For this exercise we calculated the mean nearest-neighbour distance and surface energy of 14 films that contain oxygen with SevenNet-l3i5, using SevenNet 0.13.0, and collected the results in the table.

\begin{tabular}{lrrrr}
\hline
crystal & crystal structure & film & mean nearest-neighbour distance (Å) & surface energy (J/m²) \\
\hline
ZrO2(100) & P4\_2/nmc & 3.6 Å & 2.021 & 0.8 \\
TiO2(010) & Pnma & 5.7 Å & 1.825 & 0.2 \\
SiO2(010) & Pna2\_1 & 14.3 Å & 1.607 & 1.9 \\
MgZnO2(11-20) & R3m & 9.7 Å & 1.948 & 1.1 \\
Li2NbBiO6(11-20) & R-3 & 10.4 Å & 1.972 & 0.8 \\
CuO(101) & P4\_2/mmc & 5.1 Å & 1.839 & 0.5 \\
TiRuO4(100) & Cmmm & 12.9 Å & 1.927 & 1.0 \\
YAlO3(11-20) & R-3c & 8.0 Å & 1.947 & 1.2 \\
LiNbO3(11-20) & R3c & 5.1 Å & 1.882 & 0.7 \\
Na2LiN3O6(010) & Imm2 & 15.4 Å & 1.538 & 0.2 \\
TaGaO4(001) & P2/c & 7.4 Å & 1.920 & 1.3 \\
Zn2CdO3(100) & Cmc2\_1 & 5.1 Å & 1.955 & 0.9 \\
CdO(11-20) & wurtzite & 5.4 Å & 2.153 & 0.7 \\
IrO2(100) & rutile & 9.0 Å & 1.959 & 1.7 \\
\hline
\end{tabular}

For these crystals, the surface energy and the mean nearest-neighbour distance appear to vary independently of each other. The 3 crystals that contain lithium have a mean surface energy of 0.6 J/m², the others one of 1.0 J/m².